Computed values of maximum shift of a host atom, defect formation energy and outward shift of the neighbours in point defects in crystals that contain bismuth

This table covers 8 point defects in crystals that contain bismuth. For each crystal it gives maximum shift of a host atom, defect formation energy and outward shift of the neighbours. The values come from PET-MAD-S 1.6+D3(BJ) calculations run in UPET.

| crystal | crystal structure | defect | max. shift of a host atom (Å) | defect formation energy (eV) | mean outward shift of neighbours (Å) |
|---|---|---|---|---|---|
| BiSb3Te5Se | R3m | Te vacancy (site 3 of 5), cell of 29 atoms | 0.23 | 1.6 | −0.2 |
| Bi3SbTe6 | – | Te vacancy (site 5 of 6), sheet, cell of 19 atoms | 0.26 | 1.5 | −0.1 |
| BiSbSe3 | R3m | Sb-on-Se antisite (next to 3 Sb), −0.5% biaxial strain in the (0001) plane, cell of 35 atoms | 0.09 | 0.8 | −0.1 |
| BiSb3Te6 | Cm | Sb vacancy (site 3 of 3), cell of 29 atoms | 0.19 | 1.6 | 0.0 |
| BiSb3Te4Se2 | Pm | Sb vacancy (site 2 of 3), cell of 29 atoms | 0.22 | 1.6 | 0.0 |
| BiSbTe3 | Cm | Bi-on-Sb antisite (site 3 of 3), cell of 30 atoms | 0.08 | −0.3 | 0.0 |
| BiSeI | Pnma | I vacancy, cell of 23 atoms | 0.14 | 1.9 | 0.1 |
| Bi2Sb2Te3Se3 | – | Se-on-Sb antisite (3-fold site), sheet, cell of 20 atoms | 0.95 | 1.1 | 0.3 |

Knowing the outward shift of the neighbours of a crystal in this table says little about its defect formation energy.

All defects are treated as neutral. The defect energies assume that atoms are exchanged with the pure elements.